For 9 films with (010) faces, the band gap, electron affinity and ionisation energy were calculated with PBE using VASP 6.6.1, and the results are collected in the table below. Structural relaxation had been carried out beforehand with r2SCAN, and the resulting structures were used without further change.

| crystal | crystal structure | film | band gap (eV) | electron affinity (eV) | ionisation energy (eV) |
|---|---|---|---|---|---|
| NbVO5(010) | Cm | 9.2 Å | 1.69 | 4.988 | 6.68 |
| Y2Si2O7(010) | P2_1/c | 10.8 Å | 4.19 | 2.186 | 6.37 |
| NaNO2(010) | Imm2 | 13.6 Å | 1.89 | 4.401 | 6.29 |
| Nb2O5(010) | Pmmn | 12.9 Å | 1.37 | 4.424 | 5.79 |
| Ta2O5(010) | Pmmn | 19.5 Å | 1.08 | 4.492 | 5.57 |
| Li3Al2GaO6(010) | C2/m | 4.3 Å | 2.46 | 2.936 | 5.39 |
| AlGaAsP(010) | Cm | 17.7 Å | 1.04 | 4.242 | 5.28 |
| Si5Sn(010) | Imm2 | 17.8 Å, H-capped | 0.53 | 3.731 | 4.26 |
| Sc4AlGaN6(010) | C2/m | 13.8 Å | 0.64 | 2.697 | 3.33 |

Among these crystals, the band gap is largest for Y2Si2O7(010) (4.19 eV) and smallest for Si5Sn(010) (0.53 eV). The band gap and the ionisation energy tend to increase together: crystals with a larger band gap mostly show a higher ionisation energy. Compared with NbVO5(010), Li3Al2GaO6(010) has the larger band gap (2.46 eV against 1.69 eV) and nevertheless the lower ionisation energy (5.39 eV against 6.68 eV), contrary to the tendency. Among the 6 crystals that contain oxygen, the band gap averages 2.11 eV, whereas the remaining crystals average 0.74 eV.